## Data on outward shift of the neighbours, maximum shift of a host atom, gap between filled and empty levels and defect formation energy for point defects in crystals that contain aluminium

Listed below are 7 point defects in crystals that contain aluminium with their outward shift of the neighbours, maximum shift of a host atom, gap between filled and empty levels and defect formation energy, as obtained from PBEsol calculations in GPAW 26.7.0.

| crystal | crystal structure | defect | mean outward shift of neighbours (Å) | max. shift of a host atom (Å) | gap between filled and empty levels (eV) | defect formation energy (eV) |
|---|---|---|---|---|---|---|
| InAlN2 | R-3m | Al-on-In antisite, cell of 28 atoms | −0.131 | 0.132 | 2.064 | −2.6 |
| AlGaCu2Se4 | I-4 | Ga-on-Al antisite, cell of 32 atoms | 0.026 | 0.029 | 0.383 | 0.5 |
| AlHSe2 | Pnma | H vacancy, cell of 31 atoms | 0.017 | 0.240 | 0.000 | 0.9 |
| AlAs | zinc blende | As-on-Al antisite, cell of 32 atoms | 0.130 | 0.130 | 0.369 | 1.4 |
| Al2AsP | R3m | P-on-Al antisite (next to 1 As and 3 P), cell of 28 atoms | 0.041 | 0.070 | 0.306 | 2.8 |
| AlGa5As6 | P3m1 | As vacancy (site 3 of 6), cell of 47 atoms | −0.219 | 0.649 | 0.000 | 2.9 |
| GaAlAs2 | Cm | As vacancy (site 2 of 6), cell of 35 atoms | −0.285 | 0.392 | 0.000 | 3.5 |

Among the 4 crystals that contain arsenic, the gap between filled and empty levels averages 0.169 eV. The other crystals average 0.816 eV. Where the defect formation energy is higher, the gap between filled and empty levels is mostly smaller. Against the trend, the P-on-Al antisite in Al2AsP, although its defect formation energy (2.8 eV) is higher than that of the H vacancy in AlHSe2 (0.9 eV), has a gap between filled and empty levels of 0.306 eV, which is larger than the 0.000 eV of the H vacancy in AlHSe2.